# Survey of minimum direct gap, mean nearest-neighbour distance and density across crystals that contain oxygen

We consider 18 crystals that contain oxygen. Their minimum direct gap, mean nearest-neighbour distance and density were computed in SIESTA at the PBEsol+D3(BJ) level and are listed below. One column differs in kind. The mean atomic mass follows from the formula and is not a calculated result.

```
crystal    structure  minimum direct gap (eV)  mean nearest-neighbour distance (Å)  density (g/cm³)  mean atomic mass (u)
NaLiBi2O6         R3                     0.61                                2.115            7.178                  54.4
NaTlO2          R-3m                     0.79                                2.337            8.140                  64.8
ZnO         P4_2/mnm                     1.00                                1.926            5.597                  40.7
Ba2PbO4       I4/mmm                     1.56                                2.262            7.415                  78.0
CdGeO3           R-3                     1.71                                1.965            6.824                  46.6
SnSiO4          Cmmm                     1.77                                1.840            5.829                  35.1
SrSnO3          Imma                     1.80                                2.148            6.352                  50.9
BaBiBrO2        I4mm                     2.01                                2.546            7.153                  91.6
ZnO        rock salt                     2.60                                2.114            7.156                  40.7
LiNO3           R-3c                     3.21                                1.439            2.483                  13.8
SrCdS2O8        Amm2                     3.41                                1.648            4.172                  32.7
Li3SbO4        P-43m                     3.64                                2.019            2.253                  25.8
MgSiO3          Cmcm                     5.05                                1.845            4.132                  20.1
SrCa2P2O8       R-3m                     5.40                                1.741            4.030                  27.5
Si2N2O        Cmc2_1                     5.44                                1.675            2.880                  20.0
CaSO4          F-43m                     5.49                                1.607            1.497                  22.7
SiO2          P6_222                     5.79                                1.617            2.440                  20.0
SiO2          P3_121                     6.13                                1.629            2.860                  20.0
```

Crystals with a higher mean atomic mass tend to have a larger mean nearest-neighbour distance as well. The rule is not strict. Compare SrCdS2O8 and MgSiO3. The mean atomic mass of SrCdS2O8 is higher, at 32.7 u against 20.1 u. Yet its mean nearest-neighbour distance is smaller: 1.648 Å against 1.845 Å. Among these crystals, the mean nearest-neighbour distance of BaBiBrO2 is largest, namely 2.546 Å. That of LiNO3 is smallest, namely 1.439 Å.